Volume per atom and density of crystals of three elements

This table contains 18 crystals of three elements with their volume per atom and density, calculated with PBE in VASP 6.6.1. The mean atomic mass is not a calculated result. It follows from the chemical formula.

| crystal | structure | volume per atom (Å³) | mean atomic mass (u) | density (g/cm³) |
|---|---|---|---|---|
| ZrSnI | P4/nmm | 28.02 | 112 | 6.7 |
| Cd3HgSe4 | I-42m | 30.17 | 107 | 5.9 |
| ErSc2Sb3 | P-6m2 | 33.40 | 104 | 5.2 |
| FeBiSe3 | cubic perovskite | 22.08 | 100 | 7.5 |
| GaInSe | P6_3/mmc | 29.78 | 88 | 4.9 |
| In2GeO | P-3m1 | 21.67 | 80 | 6.1 |
| GaBiO2 | Cmmm | 18.08 | 78 | 7.1 |
| Ga5InAs6 | P-4m2 | 24.87 | 76 | 5.1 |
| ZnGeAs2 | P-4m2 | 23.55 | 72 | 5.1 |
| Al3RuGe2 | P4mm | 16.74 | 55 | 5.4 |
| TiAl3Ni2 | P-3m1 | 13.71 | 41 | 5.0 |
| Al3RuN | Pmma | 12.16 | 39 | 5.4 |
| TiCl2F | P-6m2 | 20.40 | 34 | 2.8 |
| V2SiN2 | P-6m2 | 11.28 | 32 | 4.7 |
| ZnSi2N2 | P4/mmm | 13.02 | 30 | 3.8 |
| Al7C6N7 | P1 | 11.44 | 18 | 2.6 |
| CaLi2O2 | P-4m2 | 14.92 | 17 | 1.9 |
| TiBe14Al5 | P1 | 10.92 | 15 | 2.4 |

The largest value of volume per atom belongs to ErSc2Sb3 (33.40 Å³), the smallest to TiBe14Al5 (10.92 Å³). Crystals with a larger volume per atom tend to have a higher mean atomic mass. The tendency does not hold for CaLi2O2 compared with Al3RuN. Although CaLi2O2 has the larger volume per atom (14.92 Å³, against 12.16 Å³ for Al3RuN), its mean atomic mass of 17 u is lower than the 39 u of Al3RuN. Another case: ErSc2Sb3 has a larger volume per atom than ZrSnI (33.40 Å³ vs. 28.02 Å³), while the mean atomic mass of ErSc2Sb3 (104 u) is lower than that of ZrSnI (112 u). For the 4 entries that contain nitrogen, the mean volume per atom is 11.97 Å³. It is 22.02 Å³ for all other entries.